Calculated density and lattice parameter a of crystals with the rock-salt structure

Listed here are 13 crystals with the rock-salt structure together with their density and lattice parameter a. The calculations used PBEsol as implemented in ABINIT. The mean atomic mass follows directly from each formula and is not a result of the calculations.

\begin{tabular}{lrrr}
\hline
crystal & mean atomic mass (u) & density (g/cm³) & a (Å) \\
\hline
CaO & 28.04 & 3.4 & 4.763 \\
TiC & 29.94 & 5.0 & 4.295 \\
LaP & 84.94 & 5.3 & 5.978 \\
LaS & 85.48 & 5.8 & 5.801 \\
YSb & 105.33 & 6.1 & 6.118 \\
MnSe & 66.95 & 6.1 & 5.258 \\
SmS & 91.21 & 6.6 & 5.682 \\
ZrC & 51.62 & 6.7 & 4.671 \\
CoO & 37.47 & 6.8 & 4.174 \\
CeSb & 130.94 & 7.1 & 6.246 \\
YbS & 102.56 & 8.2 & 5.498 \\
TbN & 86.47 & 9.9 & 4.871 \\
TaN & 97.48 & 15.4 & 4.377 \\
\hline
\end{tabular}

Lattice parameter a ranges from 4.174 Å for CoO up to 6.246 Å for CeSb. On the whole, lattice parameter a follows mean atomic mass: where the mean atomic mass is higher, the lattice parameter a tends to be larger. The trend does not hold for TaN and LaP. Although the mean atomic mass of TaN is higher (97.48 u versus 84.94 u), its lattice parameter a is smaller (4.377 Å versus 5.978 Å).